Computed Debye temperature, Poisson's ratio, minimum optical phonon frequency and volume per atom: crystals of space group Pm-3m

The table lists the Debye temperature, Poisson's ratio, minimum optical phonon frequency and volume per atom of 8 crystals of space group Pm-3m, as calculated with PET-MAD-S 1.6 in UPET.

| crystal | elastic Debye temperature (K) | Poisson's ratio | min. optical phonon at Γ (cm⁻¹) | volume per atom (Å³) |
|---|---|---|---|---|
| YB6 | 780 | 0.26 | 68.14 | 9.62 |
| TaNb3C4 | 537 | 0.26 | -76.36 | 11.28 |
| Sc3ZrN4 | 848 | 0.18 | 219.62 | 11.48 |
| Sc3InC | 518 | 0.17 | 141.85 | 18.71 |
| Lu4As3P | 327 | 0.19 | 84.00 | 22.28 |
| Y3TlP4 | 321 | 0.27 | 24.21 | 23.27 |
| Ca3TeC | 390 | 0.19 | 87.24 | 24.90 |
| Ca3SbCl3 | 310 | 0.22 | 60.81 | 30.01 |

When the crystals are compared by Poisson's ratio, those with the higher values are mostly found to have a lower minimum optical phonon frequency. This does not hold for every pair. YB6 has a higher Poisson's ratio than Ca3SbCl3 (0.26 against 0.22), but a higher minimum optical phonon frequency (68.14 cm⁻¹ against 60.81 cm⁻¹). The highest Poisson's ratio in the table is found for Y3TlP4 (0.27), the lowest for Sc3InC (0.17). In the table of phonon frequencies, imaginary frequencies are listed as negative numbers. Where such a value appears, the structure is not stable in the form given.